### Survey of crystals of space group R3: band gaps

For 10 crystals of space group R3, the band gaps were calculated with LAK, using VASP. The table collects the results. All calculations start from structures that had been relaxed with PBE. The column of mean atomic masses is derived from the formulas rather than computed.

| crystal | mean atomic mass (u) | band gap (eV) |
|---|---|---|
| CoAuSn2 | 123.33 | 0.000 |
| Mn3FeGe4 | 63.90 | 0.000 |
| Ni3PtSi4 | 60.44 | 0.000 |
| NiAuSn2 | 123.27 | 0.000 |
| Ru4SiGe3 | 81.28 | 0.281 |
| Li2TaNbS6 | 48.01 | 1.177 |
| Na2TaNbS6 | 51.22 | 1.288 |
| La5ScO9 | 58.90 | 4.286 |
| La5YO9 | 61.83 | 4.407 |
| Sc3InO6 | 34.57 | 4.628 |

The 3 crystals that contain oxygen have a mean band gap of 4.440 eV, the others one of 0.392 eV. There is a tendency for the mean atomic mass to be lower in crystals whose band gap is larger. La5YO9 and Li2TaNbS6 go against the tendency. With 4.407 eV against 1.177 eV, the band gap of La5YO9 is larger, while its mean atomic mass, 61.83 u, is higher than that of Li2TaNbS6, 48.01 u.